### Calculated mean nearest-neighbour distance and surface energy of films that contain mercury

VASP calculations with PBEsol supplied the mean nearest-neighbour distance and surface energy of the 7 films that contain mercury tabulated below.

```
crystal          crystal structure    film  mean nearest-neighbour distance (Å)  surface energy (J/m²)
HgPt3(111)              Cu3Au type   6.9 Å                               2.7749                    1.3
MgHgO2(11-20)                 P3m1   6.7 Å                               1.9873                    0.4
CdHgTeSe(11-20)                R3m   6.7 Å                               2.6505                    0.2
CdHg2Te3(010)                 Imm2  13.8 Å                               2.7802                    0.2
ZnHg4Te5(11-20)                R3m   9.1 Å                               2.7163                    0.2
CdHgTeS(11-20)                P3m1   8.7 Å                               2.5597                    0.2
Hg2AsI(11-20)                  R3m   4.5 Å                               2.6020                    0.1
```

No clear relation between surface energy and mean nearest-neighbour distance appears in this table. The mean nearest-neighbour distance ranges from 1.9873 Å for MgHgO2(11-20) to 2.7802 Å for CdHg2Te3(010).